Below, 9 crystals that contain nitrogen are listed together with their density of states near the Fermi level and Fermi velocity, which were obtained from RPBE calculations in Quantum ESPRESSO. Before the values were calculated, the structures were relaxed with PBE. The values of mean atomic mass were obtained from the formula, not from the calculations.

<table>
<tr><th>crystal</th><th>structure</th><th>mean atomic mass (u)</th><th>DOS within 0.2 eV of the Fermi level (states/eV per atom)</th><th>mean Fermi velocity (×10⁵ m/s)</th></tr>
<tr><td>HfVCN</td><td>P4/mmm</td><td>64</td><td>0.7</td><td>4.12</td></tr>
<tr><td>VN</td><td>wurtzite</td><td>32</td><td>0.5</td><td>2.17</td></tr>
<tr><td>HfN</td><td>rock salt</td><td>96</td><td>0.3</td><td>10.67</td></tr>
<tr><td>VWCN</td><td>R3m</td><td>65</td><td>0.5</td><td>4.43</td></tr>
<tr><td>TiNbCN</td><td>R3m</td><td>42</td><td>0.4</td><td>6.14</td></tr>
<tr><td>HfTiCN</td><td>R3m</td><td>63</td><td>0.3</td><td>6.43</td></tr>
<tr><td>VN</td><td>NiAs type</td><td>32</td><td>0.5</td><td>2.71</td></tr>
<tr><td>Zr2NCl</td><td>P-6m2</td><td>58</td><td>0.4</td><td>3.95</td></tr>
<tr><td>Mn2NCl</td><td>P3m1</td><td>40</td><td>0.8</td><td>1.84</td></tr>
</table>

Crystals with a higher Fermi velocity tend to have a lower density of states near the Fermi level. Against the trend, a higher Fermi velocity is found for HfVCN than for VN (wurtzite) (4.12 ×10⁵ m/s and 2.17 ×10⁵ m/s), whereas the density of states near the Fermi level of HfVCN is higher: 0.7 states/eV per atom, compared with 0.5 states/eV per atom. A deviation of the same kind is observed for VWCN relative to Zr2NCl. The Fermi velocity of VWCN is higher, at 4.43 ×10⁵ m/s against 3.95 ×10⁵ m/s, but a higher density of states near the Fermi level is obtained for it (0.5 states/eV per atom against 0.4 states/eV per atom). Among the crystals, 3 contain hafnium. Their mean Fermi velocity is 7.07 ×10⁵ m/s, against 3.54 ×10⁵ m/s for the remainder. The highest Fermi velocity in the table is found for HfN (10.67 ×10⁵ m/s), the lowest for Mn2NCl (1.84 ×10⁵ m/s).